This table gives calculated mean nearest-neighbour distance and density of states near the Fermi level for 15 crystals that contain copper. The method is PBEsol, and the program is VASP.

| crystal | mean nearest-neighbour distance (Å) | DOS within 0.2 eV of the Fermi level (states/eV per atom) |
|---|---|---|
| InCu3Au3Sn (Pmm2) | 2.5938 | 0.33 |
| RbCuCl3 (P6_3/mmc) | 2.6109 | 0.73 |
| Cu4Ag (C2/m) | 2.5121 | 0.29 |
| Co2Cu (CdI2 type) | 2.4119 | 0.80 |
| Co6CuPd (Pmm2) | 2.4314 | 0.97 |
| Cu3Ag3SnBi (Pmm2) | 2.7013 | 0.26 |
| NiCu3 (Cu3Au type) | 2.5002 | 0.52 |
| AlGaCu (Fmmm) | 2.5264 | 0.34 |
| Co2NiCuO4 (P2/m) | 1.8357 | 0.47 |
| Cu2PdSn (P2_1/m) | 2.6052 | 0.35 |
| CuGe (P2_13) | 2.5880 | 0.35 |
| Cu4AsP (P4mm) | 2.3610 | 0.32 |
| InCuAg2 (I4/mmm) | 2.8335 | 0.30 |
| LiCuO4 (Amm2) | 1.8456 | 0.67 |
| AlGaCu2Se2O2 (C2) | 2.0551 | 0.06 |

The highest density of states near the Fermi level belongs to Co6CuPd (0.97 states/eV per atom), the lowest density of states near the Fermi level to AlGaCu2Se2O2 (0.06 states/eV per atom). The mean nearest-neighbour distance does not follow the density of states near the Fermi level in any clear way within this set. A mean density of states near the Fermi level of 0.75 states/eV per atom holds for the 3 crystals that contain cobalt, against 0.38 states/eV per atom for the rest.